Crystals that contain indium: elastic constant C33, volume per atom and elastic constant C12

For 20 crystals that contain indium, the elastic constant C33, volume per atom and elastic constant C12 were calculated with PET-OMat-S using UPET, and the results are collected in the table below.

| crystal | structure | C33 (GPa) | volume per atom (Å³) | C12 (GPa) |
|---|---|---|---|---|
| Sc3In2N5 | R-3m | 333 | 12.12 | 103.96 |
| AlInCo2Cu2 | P-6m2 | 245 | 13.47 | 130.49 |
| In2CN | R-3m | 243 | 13.57 | 94.77 |
| InNi4Sb | P-6m2 | 262 | 13.98 | 169.14 |
| AlGaIn6N8 | P3m1 | 241 | 14.71 | 98.30 |
| InBAsN | P3m1 | 192 | 15.27 | 57.13 |
| In2NiCu2Pd | P-6m2 | 230 | 15.66 | 277.73 |
| In8AsN7 | R3 | 172 | 16.19 | 62.12 |
| ScNbInC | P-6m2 | 208 | 17.10 | 69.51 |
| VInGeC | R3m | 117 | 19.48 | 62.26 |
| In7Ni4Cu3 | P3m1 | 83 | 20.11 | 50.43 |
| Ta2In3 | P4/m | 166 | 20.43 | 97.56 |
| Al2In3P4N | R3m | 151 | 22.00 | 47.35 |
| InAgAu2Sb | P3m1 | 77 | 23.24 | 62.68 |
| InAg2BSe4 | I-4 | 67 | 24.15 | 44.34 |
| InCuSnBi | P3m1 | 37 | 25.97 | 36.50 |
| Ga6InSb4As3 | R3m | 99 | 28.25 | 28.53 |
| AlIn2Sb2P | P3m1 | 93 | 30.88 | 29.76 |
| InAlSb2 | P3m1 | 87 | 33.28 | 30.44 |
| LiInTe2 | P-4m2 | 31 | 33.89 | 14.40 |

As a rule, though not without exceptions, the crystals with a larger volume per atom are those with a lower elastic constant C12. An exception is Ta2In3 compared with InBAsN: although the volume per atom of Ta2In3 is larger (20.43 Å³ against 15.27 Å³), its elastic constant C12 is higher (97.56 GPa against 57.13 GPa). It should be borne in mind that some of these crystals exist only on paper, as calculations such as these cannot establish whether each can be made.